Minimum direct gap, effective electron mass and lattice parameter a of crystals of space group Fm-3m

Listed below are minimum direct gap, effective electron mass and lattice parameter a of 6 crystals of space group Fm-3m. All values were calculated with vdW-DF-C09 using SIESTA 5.4.2.

```
crystal    minimum direct gap (eV)  electron mass (mₑ)   a (Å)
CaSiF6                       7.351               0.567  7.8743
Ba2TaAlO6                    3.574               0.834  7.9656
Sr2TiSnO6                    3.183               0.455  7.9897
Ba2TiSnO6                    2.737               0.448  8.1321
Ba2TiPbO6                    1.262               0.353  8.2862
Mg2HfTiO6                    1.249               0.277  7.8667
```

At the ends of the effective electron mass range stand Mg2HfTiO6, with 0.277 mₑ, and Ba2TaAlO6, with 0.834 mₑ. Crystals with a larger minimum direct gap mostly have a larger effective electron mass as well. An exception is CaSiF6. Its minimum direct gap, 7.351 eV, is larger than that of Ba2TaAlO6, 3.574 eV, but its effective electron mass, 0.567 mₑ, is smaller than the 0.834 mₑ of Ba2TaAlO6.

Not all of these crystals are necessarily possible to make, which these calculations cannot show, and some exist only on paper.